Here we compare 6 crystals that contain phosphorus by their density of states near the Fermi level and net spin moment per atom. The values are not measured but calculated, with WC in FLEUR. Before these calculations, the structures were relaxed with PBEsol. Note the difference in kind: the mean atomic mass comes from the formula, not from the calculations. Not every crystal considered here is necessarily one that can be made. Calculations of this type do not decide the question, and some of the crystals exist only on paper.

```
crystal           mean atomic mass (u)  DOS within 0.2 eV of the Fermi level (states/eV per atom)  net moment per atom (μB)
EuZn2BiP (P3m1)                    105                                                        0.4                       1.4
EuZn2AsP (P3m1)                     78                                                        0.6                       1.4
Mn2Cu2AsP (P4mm)                    57                                                        0.3                       0.0
GaFe3P (Pm-3m)                      54                                                        0.7                       1.0
GdP (rock salt)                     94                                                        0.1                       3.5
VMnAsP (P3m1)                       53                                                        0.7                       0.4
```

By and large, the mean atomic mass falls as the density of states near the Fermi level rises in this table, so that a higher density of states near the Fermi level usually means a lower mean atomic mass. An exception is EuZn2BiP: its density of states near the Fermi level is higher than that of Mn2Cu2AsP (0.4 states/eV per atom against 0.3 states/eV per atom), yet its mean atomic mass is higher (105 u against 57 u).